The table below lists the mean nearest-neighbour distance and density of 13 crystals of space group Pm, calculated with SevenNet-0 in SevenNet 0.13.0. The mean atomic mass column needs no calculation of the crystal. The formula fixes it.

| crystal | mean nearest-neighbour distance (Å) | density (g/cm³) | mean atomic mass (u) |
|---|---|---|---|
| CuAg11Sn4 | 2.94 | 9.37 | 107.8 |
| HfTiSe4 | 2.65 | 6.78 | 90.4 |
| W2Mo2Si5Ge3 | 2.63 | 8.87 | 76.5 |
| Zr3WSi2Ge2 | 2.62 | 7.85 | 82.4 |
| ZnCdTeSe | 2.61 | 5.38 | 96.1 |
| Nb3Al5Co4 | 2.59 | 6.35 | 54.1 |
| In2Ni4CuAg | 2.57 | 9.35 | 79.5 |
| Zn3CdSe4 | 2.51 | 5.15 | 78.1 |
| AlGa3As3P | 2.43 | 4.45 | 61.5 |
| ZrTi2NiSi4 | 2.42 | 4.72 | 44.7 |
| YIn3O6 | 2.20 | 6.78 | 52.9 |
| Y2GaBN4 | 1.83 | 5.34 | 39.3 |
| CsNaH2O2 | 1.52 | 2.73 | 31.7 |

Compare the mean atomic mass and mean nearest-neighbour distance columns: a higher mean atomic mass tends to go with a larger mean nearest-neighbour distance. W2Mo2Si5Ge3 and ZnCdTeSe break the rule: ZnCdTeSe has a higher mean atomic mass (96.1 u against 76.5 u) and still a smaller mean nearest-neighbour distance (2.61 Å against 2.63 Å). The same happens with Zn3CdSe4 and Nb3Al5Co4: the mean atomic mass of Zn3CdSe4 is higher (78.1 u against 54.1 u), but its mean nearest-neighbour distance of 2.51 Å is smaller than the 2.59 Å of Nb3Al5Co4. CuAg11Sn4 has the largest mean nearest-neighbour distance, 2.94 Å, and CsNaH2O2 the smallest, 1.52 Å.